In this exercise we work with 8 crystals that contain titanium, whose electron–phonon coupling constant and volume per atom were computed at the r2SCAN level in the unnamed code.

\begin{tabular}{lrr}
\hline
crystal & electron–phonon coupling λ & volume per atom (Å³) \\
\hline
Ti5Cu3 (P4/mmm) & 0.5 & 14.949 \\
TiSi2 (Cmcm) & 0.2 & 14.161 \\
Ti4InGeC2 (P-6m2) & 0.3 & 14.157 \\
TiAlCu2 (P4mm) & 0.4 & 13.574 \\
ZrTiC2 (R-3m) & 0.2 & 11.619 \\
Ti4CN2 (I4/mmm) & 0.7 & 10.994 \\
TiTaC2 (P4/mmm) & 0.5 & 10.654 \\
TiVCN (P3m1) & 0.3 & 9.239 \\
\hline
\end{tabular}

No clear connection between volume per atom and electron–phonon coupling constant can be read from these values.